Calculations with RPBE in VASP gave the densities of states near the Fermi level of 7 crystals of four elements. These values are collected in the table. Relaxation of the structures was done first, with r2SCAN. The mean atomic mass comes from the formula alone. No calculation is needed for it.

| crystal | mean atomic mass (u) | DOS within 0.2 eV of the Fermi level (states/eV per atom) |
|---|---|---|
| Ta2VMoC4 (C2/m) | 69.6 | 0.383 |
| ZrTaMo2Si4 (Pmm2) | 72.1 | 0.600 |
| ZrHfMo2Si4 (Pmm2) | 71.7 | 0.547 |
| HfTiNbN3 (P3m1) | 60.2 | 0.387 |
| ZrWMo2Si4 (Pmm2) | 72.4 | 0.501 |
| SrGeCO (P3m1) | 47.1 | 0.966 |
| ZrWMo2N4 (P2/m) | 65.4 | 0.461 |

The table shows no clear relation between the mean atomic mass and the density of states near the Fermi level. In density of states near the Fermi level, SrGeCO leads the table with 0.966 states/eV per atom. Ta2VMoC4 comes last with 0.383 states/eV per atom.